Calculations with r2SCAN in the unnamed plane-wave code were carried out for 7 boron-doped crystals, and the resulting maximum gap near the Fermi level, distance to the site's neighbours and change in volume per atom are collected in the table.

| crystal | crystal structure | defect | max. gap near the Fermi level (eV) | mean distance to neighbours (Å) | change in volume (%) |
|---|---|---|---|---|---|
| SrSiO3 | C2/c | B-doped, cell of 30 atoms | 4.036 | 1.47 | -1.6 |
| SiC | P6_3mc | B-doped, cell of 48 atoms | 1.675 | 1.95 | 0.9 |
| GaP | wurtzite | B-doped, cell of 36 atoms | 1.566 | 2.07 | -2.8 |
| HfSi5C6 | Pm | B-doped, cell of 24 atoms | 0.963 | 1.99 | 2.0 |
| SiGe | P3m1 | B-doped, cell of 24 atoms | 0.613 | 2.13 | -3.4 |
| Si13Sn | R3 | B-doped, cell of 28 atoms | 0.574 | 2.12 | -3.1 |
| Si6GeSn | P-42m | B-doped, cell of 32 atoms | 0.219 | 2.09 | -3.2 |

Maximum gap near the Fermi level and distance to the site's neighbours run roughly against each other: the crystals with a larger maximum gap near the Fermi level mostly have a smaller distance to the site's neighbours. Exceptions exist, such as B-doped SiGe compared with B-doped Si6GeSn. The maximum gap near the Fermi level of B-doped SiGe (0.613 eV) is larger than that of B-doped Si6GeSn (0.219 eV), but its distance to the site's neighbours (2.13 Å) is larger than 2.09 Å. Of all entries, B-doped SiGe has the largest distance to the site's neighbours, at 2.13 Å, while B-doped SrSiO3 has the smallest distance to the site's neighbours, at 1.47 Å.